For 7 hafnium vacancies in crystals that contain nitrogen I calculated the defect formation energy, outward shift of the neighbours and maximum shift of a host atom with PET-MAD-S 1.6, using UPET. The results are in the table below.

| crystal | crystal structure | defect | defect formation energy (eV) | mean outward shift of neighbours (Å) | max. shift of a host atom (Å) |
|---|---|---|---|---|---|
| Hf2Ti4C3N3 | Cm | Hf vacancy (next to 2 C and 4 N), cell of 35 atoms | 5.296 | 0.06 | 0.140 |
| ZrHf3N4 | Pm-3m | Hf vacancy, cell of 31 atoms | 1.812 | 0.07 | 0.071 |
| HfTaN2 | P-6m2 | Hf vacancy, cell of 35 atoms | 1.811 | 0.07 | 0.080 |
| HfTi2CN2 | P-3m1 | Hf vacancy, cell of 23 atoms | 3.564 | 0.09 | 0.092 |
| Zr2HfTiN4 | R3m | Hf vacancy, cell of 31 atoms | 2.685 | 0.09 | 0.118 |
| ZrHf7C4N4 | Fmm2 | Hf vacancy (site 4 of 5), cell of 31 atoms | 4.502 | 0.10 | 0.121 |
| Hf8C3N5 | C2/m | Hf vacancy (site 2 of 4), cell of 31 atoms | 4.494 | 0.13 | 0.162 |

Crystals with a higher defect formation energy mostly have a larger maximum shift of a host atom as well, though not in every case. One case against the trend: for the Hf vacancy in Hf2Ti4C3N3 the defect formation energy is 5.296 eV and the maximum shift of a host atom is 0.140 Å, for the Hf vacancy in Hf8C3N5 the defect formation energy is 4.494 eV and the maximum shift of a host atom is 0.162 Å. The higher defect formation energy here comes with the smaller maximum shift of a host atom. The Hf vacancy in ZrHf7C4N4 and the Hf vacancy in Hf8C3N5 have nearly the same defect formation energy (4.502 eV and 4.494 eV), but clearly different maximum shifts of a host atom (0.121 Å and 0.162 Å). All defects here are neutral. Their energies refer to exchanging atoms with the pure elements.